### Band gap, static permittivity, mean nearest-neighbour distance and minimum optical phonon frequency computed for crystals that contain selenium

Listed below are band gap, static permittivity, mean nearest-neighbour distance and minimum optical phonon frequency for 10 crystals that contain selenium. None of the values is measured, since all come from PBE calculations in VASP.

| crystal | structure | band gap (eV) | static relative permittivity | mean nearest-neighbour distance (Å) | min. optical phonon at Γ (cm⁻¹) |
|---|---|---|---|---|---|
| Li8Se3O | Pm-3m | 2.433 | 27 | 2.329 | -137 |
| TaTl3Se4 | I-43m | 2.258 | 21 | 2.746 | 26 |
| CdPbTeSe | Pmm2 | 0.492 | 13 | 2.829 | 30 |
| Rb4SeS4 | P-43m | 1.469 | 17 | 2.835 | 32 |
| Y2MgSe4 | P-6m2 | 1.602 | 14 | 2.656 | 32 |
| Ga2CdSe4 | I-4 | 1.329 | 11 | 2.489 | 62 |
| MgZnSe2 | P-4m2 | 1.726 | 9 | 2.521 | 72 |
| LiYSeO | P3m1 | 1.503 | 12 | 2.179 | 89 |
| Be4Se3S | P-43m | 2.595 | 8 | 2.179 | 143 |
| YHSe | P-6m2 | 1.534 | 15 | 2.466 | 179 |

Where the static permittivity is higher, the minimum optical phonon frequency is usually lower. YHSe runs against this tendency when compared with Ga2CdSe4. Its static permittivity is higher, with 15 as opposed to 11. Its minimum optical phonon frequency, however, is higher, with 179 cm⁻¹ as opposed to 62 cm⁻¹. A negative value in the phonon table marks an imaginary frequency. Its presence means that this form of the structure is not stable.